The table lists 9 crystals of space group I-42d. For each crystal it gives the minimum direct gap, lattice parameter c and mean nearest-neighbour distance. All values were calculated with PBE+D3(BJ) in GPAW.

```
crystal  minimum direct gap (eV)  c (Å)  mean nearest-neighbour distance (Å)
SiS2                         3.0   8.79                               2.1461
NaS2                         2.0  11.53                               2.3187
HfS2                         2.3  10.81                               2.3953
AlCuSe2                      1.0  11.03                               2.4060
SnS2                         1.6  10.49                               2.4206
CdSiAs2                      0.6  10.94                               2.4341
ZnGeAs2                      0.2  11.22                               2.4456
AlCuTe2                      1.2  11.93                               2.5779
MgCdTe2                      1.7  12.93                               2.7806
```

Of all crystals here, MgCdTe2 has the largest lattice parameter c. Its value is 12.93 Å. The smallest lattice parameter c is that of SiS2, at 8.79 Å. The mean nearest-neighbour distance mostly grows with the lattice parameter c. A few crystals may break this pattern. An exception: NaS2 has a lattice parameter c of 11.53 Å, above the 10.49 Å of SnS2. Its mean nearest-neighbour distance, 2.3187 Å, is smaller than the 2.4206 Å of SnS2. Split the table by whether the crystals contain sulfur. The 4 that do have a mean lattice parameter c of 10.40 Å. The rest have 11.61 Å.